# Table of density, minimum direct gap and lattice parameter a for crystals of space group R3m that contain phosphorus

The density, minimum direct gap and lattice parameter a given here for 7 crystals of space group R3m that contain phosphorus come from MS2 calculations in VASP. The mean atomic mass is not calculated but follows from the formula.

| crystal | density (g/cm³) | mean atomic mass (u) | minimum direct gap (eV) | a (Å) |
|---|---|---|---|---|
| Al2AsP | 3.1 | 39.96 | 2.594 | 3.94 |
| AlGaAsP | 3.9 | 50.65 | 1.703 | 3.93 |
| Ga2AsP | 4.8 | 61.34 | 1.501 | 3.92 |
| AlBP2 | 2.6 | 24.93 | 2.165 | 3.52 |
| AlInP2 | 3.7 | 50.94 | 2.100 | 4.01 |
| GaAlP2 | 3.2 | 39.66 | 2.401 | 3.86 |
| In2AsP | 5.2 | 83.88 | 0.408 | 4.24 |

Of these crystals, In2AsP has the largest lattice parameter a, at 4.24 Å, and AlBP2 the smallest lattice parameter a, at 3.52 Å. The lattice parameter a mostly follows the mean atomic mass, being larger in crystals whose mean atomic mass is higher.

The tendency fails for Ga2AsP compared with Al2AsP: mean atomic mass 61.34 u against 39.96 u, yet lattice parameter a 3.92 Å against 3.94 Å, so its lattice parameter a is smaller despite its higher mean atomic mass. Of the crystals, 4 contain arsenic. Their mean lattice parameter a is 4.01 Å, against 3.80 Å for the rest. Down the group, the lattice parameter a changes without a steady direction: Al2AsP 3.94 Å, Ga2AsP 3.92 Å, In2AsP 4.24 Å.